In this example we look at 9 films that contain tungsten. For each of them the table gives the mean nearest-neighbour distance, density of states near the Fermi level and work function, all calculated with PBEsol using GPAW.

| crystal | crystal structure | film | mean nearest-neighbour distance (Å) | DOS within 0.2 eV of the Fermi level (states/eV per atom) | work function (eV) |
|---|---|---|---|---|---|
| ReW3(010) | Immm | 8.9 Å | 2.66 | 1.0 | 5.024 |
| WMoSi4(100) | C2/m | 15.6 Å | 2.56 | 0.3 | 4.523 |
| ReW2Mo4(0001) | – | 13 Å, Re at the surface | 2.60 | 0.6 | 4.498 |
| NiW(110) | P4/mmm | 9.3 Å | 2.55 | 0.9 | 4.474 |
| NbW2(10-10) | CdI2 type | 3.9 Å | 2.48 | 1.1 | 4.450 |
| TaWSi4(010) | Cmmm | 12.0 Å | 2.57 | 0.4 | 4.353 |
| W3Mo2(100) | C2/m | 10.6 Å | 2.65 | 0.7 | 4.222 |
| Ta2W3MoSi3(010) | – | 9 Å, Mo at the surface | 2.51 | 0.8 | 4.208 |
| Ta2NbW3(100) | – | 10 Å, Nb at the surface | 2.69 | 1.3 | 3.999 |

If we compare the density of states near the Fermi level with the mean nearest-neighbour distance, no clear pattern appears in these data.